**Films that contain cobalt: work function and maximum atomic spin moment**

The values in this table are calculated work function and maximum atomic spin moment for 12 films that contain cobalt, obtained with PBEsol as implemented in VASP.

```
crystal            crystal structure                     film  work function (eV)  max. spin moment of an atom (μB)
AlCoNi(11-20)                   P3m1                    6.5 Å                4.41                              1.47
CoNiPtRu(110)                   P4mm                    7.4 Å                5.18                              1.53
CoCu3Ag(100)                       –   7 Å, Ag at the surface                4.60                              1.54
AlCoRh2(100)                       –   8 Å, Al at the surface                4.91                              1.62
Co3Ni2(0001)                       –  10 Å, Ni at the surface                5.09                              1.65
CoCuAg2(100)                    Ama2                    4.3 Å                4.71                              1.69
Co2Cu3(001)                     Immm                   18.9 Å                4.46                              1.74
Sr2CoCu2S2O2(100)             I4/mmm                    5.7 Å                3.60                              1.99
AlFeCo(010)                        –   8 Å, Al at the surface                4.60                              2.29
Mg3CoO4(110)                       –  12 Å, Co at the surface                4.85                              2.45
Fe2Co(010)                         –   8 Å, Fe at the surface                4.99                              2.67
FeCo(010)                          –   8 Å, Fe at the surface                5.01                              2.79
```

No clear connection between the maximum atomic spin moment and the work function appears in these data.